This table gives calculated values of the effective electron mass, formation energy and band gap for 9 crystals of space group Cm that contain sulfur. The calculations were carried out with PBE in GPAW. The mean atomic mass needs no calculation, since it is determined by the formula of each crystal.

```
crystal         electron mass (mₑ)  mean atomic mass (u)  formation energy (eV/atom)  band gap (eV)
Mg3Zn2CdSe3S3                  0.2                  54.1                      -0.996           1.66
Li4SiGeS6                      0.8                  26.7                      -0.990           2.28
Mg3ZnCd2Se3S3                  0.2                  58.0                      -0.988           1.65
Rb2Na2Se3S3                    0.3                  55.0                      -0.688           0.31
Mg2Cd3Te4S                     0.1                  92.8                      -0.681           1.12
Cd5Se2S3                       0.1                  81.6                      -0.644           0.72
Cd2Pb8Te5S5                    0.3                 134.0                      -0.425           0.80
Ge2SnS3                        0.6                  60.0                      -0.300           0.88
Ge6Sn3Te3Se2S4                 0.2                  81.2                      -0.220           0.38
```

Of all the entries, Mg3Zn2CdSe3S3 shows the lowest formation energy and Ge6Sn3Te3Se2S4 the highest, with values of -0.996 eV/atom and -0.220 eV/atom respectively. Crystals with a higher mean atomic mass tend to have a higher formation energy as well, although the relation is not strict. Not every pair follows this rule. With 92.8 u against 60.0 u, Mg2Cd3Te4S has a higher mean atomic mass than Ge2SnS3, but its formation energy is lower: -0.681 eV/atom compared with -0.300 eV/atom. Likewise, Cd2Pb8Te5S5 has a higher mean atomic mass than Ge6Sn3Te3Se2S4 (134.0 u and 81.2 u, respectively), and yet its formation energy is lower, with -0.425 eV/atom compared with -0.220 eV/atom. Averaged over the 3 crystals that contain magnesium, the formation energy is -0.888 eV/atom. For the remaining crystals the mean is -0.544 eV/atom. It is common for PBE to give band gaps smaller than those measured.